The table lists the minimum direct gaps of 10 crystals that contain phosphorus, calculated with r2SCAN in VASP. The geometries came from an earlier relaxation with PBEsol. The mean atomic masses were derived from the formulas alone.

```
crystal,structure,mean atomic mass (u),minimum direct gap (eV)
Al5GaP3N3,Cm,28.30,0.758
Al4As2PN,P-42m,37.84,0.300
Al2AsPO8,I-4,23.99,5.375
In3AsP2,P3m1,80.22,0.672
Li3AgPCl,R3m,32.52,2.552
TlPI4,Cmmm,123.83,0.480
CdP2,I4_122,58.12,1.874
Ba2PI,R-3m,108.13,1.447
AlBP2,R3m,24.93,1.782
Ca3P2O8,R-3m,23.86,6.370
```

Of all entries, Ca3P2O8 gave the largest minimum direct gap (6.370 eV) and Al4As2PN the smallest (0.300 eV). Crystals with a larger minimum direct gap mostly had a lower mean atomic mass. CdP2 and Al5GaP3N3 went against this tendency. CdP2 had the larger minimum direct gap (1.874 eV against 0.758 eV), yet its mean atomic mass (58.12 u) was higher than that of Al5GaP3N3 (28.30 u). A further departure was recorded for Ba2PI relative to Al4As2PN. Its minimum direct gap was larger (1.447 eV against 0.300 eV), and its mean atomic mass was nevertheless higher (108.13 u against 37.84 u).